Young's modulus and formation energy of crystals that contain oxygen

The table below lists the Young's modulus and formation energy of 6 crystals that contain oxygen, all calculated with LAK in VASP.

```
crystal         structure  Young's modulus (GPa)  formation energy (eV/atom)
WO3             ReO3 type                  341.5                      -2.368
PbZrO3   cubic perovskite                  214.9                      -2.806
KTaO3    cubic perovskite                  327.6                      -3.038
TiO2             fluorite                  306.1                      -3.139
Zr3GeO8             P-43m                  250.5                      -3.349
YNbO4                Cmmm                  210.1                      -3.399
```

Crystals with a higher Young's modulus mostly have a higher formation energy as well. Not every pair fits. TiO2 has a Young's modulus of 306.1 GPa and PbZrO3 one of 214.9 GPa, so the Young's modulus of TiO2 is higher, but the formation energy of TiO2 is lower: -3.139 eV/atom, compared with -2.806 eV/atom for PbZrO3. The highest formation energy belongs to WO3 (-2.368 eV/atom). The lowest formation energy belongs to YNbO4 (-3.399 eV/atom).